Calculated values (RPBE, SIESTA) of the maximum atomic spin moment and gap between filled and empty levels for 13 point defects in crystals that contain nitrogen follow. All calculations use structures relaxed earlier with PBE.

| crystal | crystal structure | defect | max. spin moment of an atom (μB) | gap between filled and empty levels (eV) |
|---|---|---|---|---|
| AlN | wurtzite | N vacancy, cell of 35 atoms | 0.166 | 0.000 |
| GaAlN2 | P3m1 | Pb-doped, cell of 36 atoms | 0.225 | 0.000 |
| SiGeN2O | Cm | 16.7% Bi | 0.290 | 0.302 |
| Al2InN3 | Cmc2_1 | 5.56% C | 0.520 | 0.035 |
| Ga3InN4 | Pm | Ga vacancy (site 3 of 3), cell of 31 atoms | 0.570 | 0.226 |
| SrMg2N2 | P-3m1 | C-doped, cell of 30 atoms | 0.587 | 0.000 |
| Si5GeN8 | I-4 | Si vacancy (site 1 of 2), cell of 27 atoms | 0.619 | 0.000 |
| Ga4InN5 | R3m | Ga vacancy (site 4 of 4), cell of 29 atoms | 0.620 | 0.090 |
| InAlN2 | Pmn2_1 | In vacancy, cell of 31 atoms | 0.656 | 0.160 |
| Ge3N4 | I-43d | Ge vacancy, cell of 27 atoms | 0.712 | 0.172 |
| Si3Ge3N8 | R3 | Si vacancy, cell of 27 atoms | 0.724 | 0.069 |
| AlBN2 | Cm | B vacancy (site 2 of 2), −0.5% biaxial strain in the (001) plane, cell of 31 atoms | 0.737 | 0.000 |
| Cs2CdFeC6N6 | Fm-3m | N vacancy, cell of 31 atoms | 0.795 | 0.000 |

Gap between filled and empty levels does not follow maximum atomic spin moment in any clear way across these crystals.